### Computed bulk modulus and band gap of selected crystals of two elements

The table below gives the bulk modulus and band gap of 8 crystals of two elements, calculated with GFN1-xTB in tblite.

| crystal | structure | bulk modulus (GPa) | band gap (eV) |
|---|---|---|---|
| WSe2 | Pa-3 | 300.1 | 0.00 |
| SiGe | Pmm2 | 76.3 | 0.24 |
| Ge7Pb | P3m1 | 61.5 | 0.00 |
| Si7Ge5 | P3m1 | 77.6 | 0.26 |
| SiGe | Pmna | 78.6 | 0.28 |
| SiGe2 | Cmcm | 73.8 | 0.16 |
| GeC | zinc blende | 158.8 | 3.02 |
| Si7Sn | I-42m | 86.1 | 0.00 |

Across these entries, the bulk modulus and the band gap vary without an evident pattern between them.